**Calculated band gap, ionisation energy and electron affinity of films that contain antimony**

The following table contains calculated values of the band gap, ionisation energy and electron affinity for 7 films that contain antimony. The calculations were carried out in SIESTA with AM05.

```
crystal            crystal structure                     film  band gap (eV)  ionisation energy (eV)  electron affinity (eV)
SbAs(11-20)                      R3m                    6.1 Å          0.430                    4.77                   4.342
Cd2Si2SbP3(11-20)                  –   8 Å, Sb at the surface          0.404                    4.61                   4.211
GaIn2Sb3(11-20)                 P3m1                    9.0 Å          0.769                    4.44                   3.670
ZnSnSb2(110)                   I-42d                    8.8 Å          0.166                    4.42                   4.252
Zn3SbP5(001)                       –  14 Å, Sb at the surface          1.287                    4.07                   2.780
Ca2SbBr(11-20)                 P-6m2                   10.6 Å          1.321                    4.04                   2.720
Cs5Sr2Sb3(100)                I4/mmm                   11.7 Å          0.404                    1.29                   0.882
```

A higher ionisation energy tends to go with a larger electron affinity in this table. This does not hold for Cd2Si2SbP3(11-20) and ZnSnSb2(110). The ionisation energy of Cd2Si2SbP3(11-20) is higher (4.61 eV against 4.42 eV), but its electron affinity is smaller (4.211 eV against 4.252 eV).